For 6 indium-doped crystals, the maximum gap near the Fermi level and maximum atomic spin moment given here were obtained from calculations with HSE06, performed in the unnamed code. Prior to these calculations, the structures were relaxed with PBEsol.

| crystal | crystal structure | defect | max. gap near the Fermi level (eV) | max. spin moment of an atom (μB) |
|---|---|---|---|---|
| HfTi3O8 | C222 | In-doped, cell of 36 atoms | 2.32 | 0.66 |
| La2Ti2O7 | Cmc2_1 | In-doped, cell of 44 atoms | 2.57 | 0.53 |
| HfGeO4 | F-43m | In-doped, cell of 24 atoms | 4.78 | 0.28 |
| ZrHf3O8 | Pmm2 | In-doped, cell of 24 atoms | 5.05 | 0.22 |
| SiGeSn2O8 | P2 | In-doped, cell of 48 atoms | 3.31 | 0.16 |
| SiC | zinc blende | In-doped, cell of 54 atoms | 1.66 | 0.10 |

Of all the entries, In-doped HfTi3O8 shows the largest maximum atomic spin moment (0.66 μB), while In-doped SiC shows the smallest maximum atomic spin moment (0.10 μB). In the present set, the maximum atomic spin moment offers no clear indication of the maximum gap near the Fermi level.